Data for crystals of space group P-4m2: mean nearest-neighbour distance and band gap

For 13 crystals of space group P-4m2, the mean nearest-neighbour distance and band gap were calculated with RPBE, using GPAW 26.7.0. The values are given in the table below.

| crystal | mean nearest-neighbour distance (Å) | band gap (eV) |
|---|---|---|
| AlSbP2 | 2.50 | 0.000 |
| Ca3Hf3Al2C2 | 2.52 | 0.000 |
| Ge2SnPb | 2.75 | 0.000 |
| Hg2TeSe | 2.81 | 0.000 |
| SiGe2Sn | 2.54 | 0.000 |
| CdHgS2 | 2.61 | 0.351 |
| MgHgS2 | 2.53 | 1.190 |
| SiC3 | 1.71 | 1.362 |
| Al2AsP | 2.44 | 1.389 |
| Zn2SeS | 2.43 | 1.507 |
| AlInP2 | 2.46 | 1.547 |
| ScNbO4 | 2.02 | 1.936 |
| NbAlO4 | 1.92 | 2.169 |

For Ca3Hf3Al2C2 and MgHgS2, the mean nearest-neighbour distance is almost equal (2.52 Å and 2.53 Å), while the band gap is clearly not (0.000 eV and 1.190 eV). Crystals with a larger mean nearest-neighbour distance mostly have a smaller band gap. This does not hold for CdHgS2 and AlSbP2. The mean nearest-neighbour distance of CdHgS2 is larger (2.61 Å against 2.50 Å), but its band gap is larger (0.351 eV against 0.000 eV).